# Calculated net spin moment per atom, formation energy and Fermi velocity of crystals of four elements

The following table holds the net spin moment per atom, formation energy and Fermi velocity of 6 crystals of four elements. The values come from calculations in Quantum ESPRESSO 7.5 with PBE.

```
crystal   structure  net moment per atom (μB)  formation energy (eV/atom)  mean Fermi velocity (×10⁵ m/s)
ZnCrInFe       P4mm                     1.327                       0.288                           2.751
InCoAgPd       P3m1                     0.412                       0.173                           2.667
ZnFeNiAg       Pmm2                     0.811                       0.155                           3.037
CrWSiN         Pmm2                     0.080                      -0.145                           2.655
MnNiTeSe       P3m1                     0.804                      -0.193                           3.955
TiAlCoIr       P4mm                     0.243                      -0.703                           2.512
```

ZnCrInFe shows the largest net spin moment per atom in the table, 1.327 μB. The smallest net spin moment per atom, 0.080 μB, belongs to CrWSiN. In most cases, a larger net spin moment per atom goes with a higher Fermi velocity. Compared with MnNiTeSe, ZnCrInFe has a larger net spin moment per atom (1.327 μB against 0.804 μB) but a Fermi velocity that is lower (2.751 ×10⁵ m/s against 3.955 ×10⁵ m/s). This pair runs against the tendency. ZnFeNiAg and MnNiTeSe have nearly the same net spin moment per atom (0.811 μB and 0.804 μB) but clearly different Fermi velocities (3.037 ×10⁵ m/s and 3.955 ×10⁵ m/s).